Listed here are 9 films with (010) faces that contain germanium with their density of states near the Fermi level and work function. The values come from calculations with r2SCAN, run in VASP 6.6.1. Relaxed structures served as input, obtained beforehand with PBE.

| crystal | crystal structure | film | DOS within 0.2 eV of the Fermi level (states/eV per atom) | work function (eV) |
|---|---|---|---|---|
| Ni2Ge(010) | Pnma | 7.7 Å | 0.631 | 4.856 |
| NiPdSiGe(010) | – | 12 Å, Ge at the surface | 0.520 | 4.840 |
| Pd2SiGe(010) | Pmn2_1 | 11.6 Å | 0.461 | 4.769 |
| NiGe(010) | Pmmn | 8.4 Å | 0.336 | 4.763 |
| NiPdGe(010) | Amm2 | 16.6 Å | 0.337 | 4.676 |
| MoGe2(010) | Pnma | 6.9 Å | 0.396 | 4.589 |
| WSiGe(010) | Cmmm | 4.0 Å | 0.948 | 4.554 |
| GeSn(010) | Fmmm | 8.2 Å | 0.501 | 4.317 |
| TaW2Si2Ge(010) | – | 8 Å, Ta at the surface | 0.394 | 3.497 |

No clear relation between work function and density of states near the Fermi level appears in this table. WSiGe(010) shows the highest density of states near the Fermi level in the table (0.948 states/eV per atom), while NiGe(010) shows the lowest (0.336 states/eV per atom). Close in work function at 4.589 eV and 4.554 eV, MoGe2(010) and WSiGe(010) stand well apart in density of states near the Fermi level, at 0.396 states/eV per atom and 0.948 states/eV per atom.